## Calculated density of states near the Fermi level and change in volume per atom of point defects in crystals that contain titanium

We list 6 point defects in crystals that contain titanium in the table below. Each row shows the density of states near the Fermi level and change in volume per atom of one crystal. These values were computed with PBE in the unnamed plane-wave code.

| crystal | crystal structure | defect | DOS within 0.4 eV of the Fermi level (states/eV per atom) | change in volume (%) |
|---|---|---|---|---|
| HfTiSi4 | C2/m | 6.25% Al | 0.3 | 0.478 |
| TiSi2 | Fddd | 4.17% Sn, −3% biaxial strain in the (010) plane | 0.4 | 0.990 |
| HfTiSi2Ge2 | F222 | 12.5% Sn | 0.4 | 2.796 |
| ZrTiN2 | R-3m | B-doped, cell of 32 atoms | 0.4 | 1.147 |
| TiSi | Cmmm | 12.5% Ge | 0.6 | 1.379 |
| Ti4Co7Ge6 | Im-3m | 14.3% Au | 0.8 | 4.660 |

The change in volume per atom ranges from 0.478 % for HfTiSi4 with 6.25% Al to 4.660 % for Ti4Co7Ge6 with 14.3% Au. The table shows a tendency. The density of states near the Fermi level mostly grows with the change in volume per atom. HfTiSi2Ge2 with 12.5% Sn and TiSi with 12.5% Ge go against this tendency. The change in volume per atom of HfTiSi2Ge2 with 12.5% Sn is larger, at 2.796 % against 1.379 %. Yet its density of states near the Fermi level is lower, at 0.4 states/eV per atom against 0.6 states/eV per atom.